**Table of surface energy, work function, density of states near the Fermi level and mean nearest-neighbour distance for films that contain palladium**

Below are the surface energy, work function, density of states near the Fermi level and mean nearest-neighbour distance of 11 films that contain palladium. The values come from PBE calculations done in GPAW, not from measurement.

| crystal | crystal structure | film | surface energy (J/m²) | work function (eV) | DOS within 0.2 eV of the Fermi level (states/eV per atom) | mean nearest-neighbour distance (Å) |
|---|---|---|---|---|---|---|
| CoPdSeO(11-20) | R3m | 9.5 Å | 0.34 | 4.991 | 0.700 | 2.02 |
| PdPtSi2(010) | P2_1/m | 3.6 Å | 1.14 | 4.926 | 0.624 | 2.43 |
| NiPd2RuGe2(001) | P-4m2 | 19.5 Å | 1.16 | 4.638 | 0.914 | 2.48 |
| CoPdAs(100) | Pnma | 13.0 Å | 1.37 | 4.836 | 0.640 | 2.39 |
| Pd2SiGe(010) | Pmc2_1 | 18.8 Å | 1.43 | 4.301 | 0.379 | 2.47 |
| MnAlNiPd(110) | P4mm | 4.2 Å | 1.44 | 4.498 | 0.555 | 2.47 |
| PdPtSiGe(010) | Pmc2_1 | 12.3 Å | 1.63 | 4.665 | 0.460 | 2.44 |
| PdWSi(001) | Pnma | 11.2 Å | 1.71 | 4.596 | 0.544 | 2.46 |
| Fe3Pd(111) | Cu3Au type | 6.5 Å | 1.84 | 4.710 | 1.340 | 2.60 |
| TaPd3(100) | I4/mmm | 7.9 Å | 2.08 | 4.684 | 0.840 | 2.66 |
| PdIr(110) | P4/mmm | 5.8 Å | 2.10 | 5.171 | 1.702 | 2.68 |

As a rule, the surface energy tends to be higher where the mean nearest-neighbour distance is larger. An example that does not fit is NiPd2RuGe2(001), whose mean nearest-neighbour distance (2.48 Å) is larger than that of PdPtSiGe(010) (2.44 Å), although its surface energy (1.16 J/m²) is lower than that of PdPtSiGe(010) (1.63 J/m²). At the top of the range in mean nearest-neighbour distance sits PdIr(110) with 2.68 Å, and at the bottom CoPdSeO(11-20) with 2.02 Å.